Table of elastic constant C12 and Young's modulus for crystals that contain tantalum

Here you'll find 7 crystals that contain tantalum. For each, the elastic constant C12 and Young's modulus were calculated with PBEsol in VASP.

```
crystal  structure  C12 (GPa)  Young's modulus (GPa)
TaV3C4       Pm-3m      129.4                 555.06
TaIrWMo      F-43m      261.2                 245.98
Ta4NbP5      P-6m2      124.8                 323.11
Ta2VC3      I4/mmm      247.4                 543.54
TaN         I4_1md      174.7                 649.08
HfTaGe2     P4/mmm      168.5                 164.33
TaCrC2      P4/mmm      208.8                 467.59
```

The elastic constant C12 ranges from 124.8 GPa for Ta4NbP5 up to 261.2 GPa for TaIrWMo. For this set, the elastic constant C12 and the Young's modulus look largely unrelated.